### Lattice parameter b, mean nearest-neighbour distance, density and lattice parameter c across crystals of space group C2 that contain thallium

The table below holds calculated values of lattice parameter b, mean nearest-neighbour distance, density and lattice parameter c for 6 crystals of space group C2 that contain thallium. All of them come from r2SCAN runs in VASP.

```json
[
  {"crystal": "Mg10TlPb", "b (Å)": 5.53, "mean nearest-neighbour distance (Å)": 3.1605, "density (g/cm³)": 3.942, "c (Å)": 9.571},
  {"crystal": "Mg10TlCd", "b (Å)": 5.46, "mean nearest-neighbour distance (Å)": 3.1103, "density (g/cm³)": 3.493, "c (Å)": 9.508},
  {"crystal": "Tl3Cu5O4", "b (Å)": 7.93, "mean nearest-neighbour distance (Å)": 2.0066, "density (g/cm³)": 7.609, "c (Å)": 9.010},
  {"crystal": "Mg10AlTl", "b (Å)": 5.45, "mean nearest-neighbour distance (Å)": 3.0819, "density (g/cm³)": 3.001, "c (Å)": 9.426},
  {"crystal": "Mg10GaTl", "b (Å)": 5.46, "mean nearest-neighbour distance (Å)": 3.0643, "density (g/cm³)": 3.285, "c (Å)": 9.416},
  {"crystal": "Mg10InTl", "b (Å)": 5.51, "mean nearest-neighbour distance (Å)": 3.1318, "density (g/cm³)": 3.462, "c (Å)": 9.508}
]
```

The lattice parameter c ranges from 9.010 Å for Tl3Cu5O4 to 9.571 Å for Mg10TlPb. A larger mean nearest-neighbour distance tends to go with a larger lattice parameter c. The lattice parameter c does not change in one direction along Mg10AlTl 9.426 Å, Mg10GaTl 9.416 Å, Mg10InTl 9.508 Å, even though only one element descends its group.